**A table of defect formation energy, outward shift of the neighbours and maximum gap near the Fermi level for point defects in crystals that contain copper**

This table gives calculated values of defect formation energy, outward shift of the neighbours and maximum gap near the Fermi level for 9 point defects in crystals that contain copper. The calculations were done with PBEsol in the unnamed plane-wave code.

| crystal | crystal structure | defect | defect formation energy (eV) | mean outward shift of neighbours (Å) | max. gap near the Fermi level (eV) |
|---|---|---|---|---|---|
| CuGeF6 | P-1 | F vacancy (site 2 of 3), cell of 31 atoms | 2.8 | 0.1 | 1.836 |
| CuAgBr2 | P-4m2 | Br vacancy, cell of 31 atoms | 2.0 | -1.0 | 1.391 |
| AlGaCu2Se4 | I-4 | Ga vacancy, cell of 39 atoms | 2.5 | -0.2 | 0.616 |
| YCu3Te3 | R-3 | Cu vacancy, cell of 27 atoms | -0.2 | 0.0 | 0.468 |
| SrCu2S2 | I4/mmm | S-on-Cu antisite, cell of 45 atoms | 1.8 | 0.1 | 1.017 |
| AlGaCu2O4 | C2/m | Al vacancy, +2.4% biaxial strain in the (10-10) plane, cell of 31 atoms | 9.5 | 0.2 | 0.763 |
| TiCdCu2S4 | I-42m | Ti vacancy, cell of 31 atoms | 6.2 | -0.1 | 0.343 |
| Cd3Cu2Sn3O8 | C2 | Sn vacancy (site 1 of 2), cell of 31 atoms | 1.2 | 0.3 | 0.329 |
| GaCuO2 | Pna2_1 | O vacancy (site 2 of 2), cell of 31 atoms | 2.7 | -0.2 | 0.416 |

Sorting the table by defect formation energy does not put the maximum gap near the Fermi level into any recognisable order. If we pick out the 3 crystals that contain gallium, their average defect formation energy is 4.9 eV. For the others, it is 2.3 eV. Of the crystals in the table, the Al vacancy in AlGaCu2O4 has the highest defect formation energy, at 9.5 eV, and the Cu vacancy in YCu3Te3 has the lowest, at -0.2 eV. The defects are neutral, and their energies are for atoms exchanged with the pure elements.